Calculated net spin moment per atom and degree of spin polarisation near the Fermi level are given for 11 crystals that contain cobalt. The calculations used PBE and were run in VASP 6.6.1. The calculations were performed on structures previously relaxed with PBEsol. Mean atomic masses follow from the formula of each crystal and are not results of the calculations.

```
crystal      structure  net moment per atom (μB)  degree of spin polarisation (%)  mean atomic mass (u)
ZrCoH3            Cmcm                       0.1                             5.66                  30.6
Cs2CoAgF6        Fm-3m                       0.3                            69.92                  54.7
Fe7Co             Cmmm                       2.2                            30.55                  56.2
CoNiCu2             Cm                       0.5                            61.81                  61.2
Mn2GaCo4Sn        R-3m                       1.1                            75.74                  66.8
Co3Ag             Pmmn                       1.3                            73.02                  71.2
Mn2GaCo4Pb        R-3m                       1.1                            67.39                  77.8
Fe2CoNi3Pt2       Pmm2                       1.3                            44.61                  92.1
FeCo2Pt           Pmmm                       1.6                            58.32                  92.2
CoCuAu2           C2/m                       0.4                            70.92                 129.1
In3CoAu2          P3m1                       0.2                            33.98                 132.9
```

No clear relation between the mean atomic mass and the net spin moment per atom is apparent in this table. Fe7Co has the largest net spin moment per atom in this set (2.2 μB). The smallest value is that of ZrCoH3 (0.1 μB).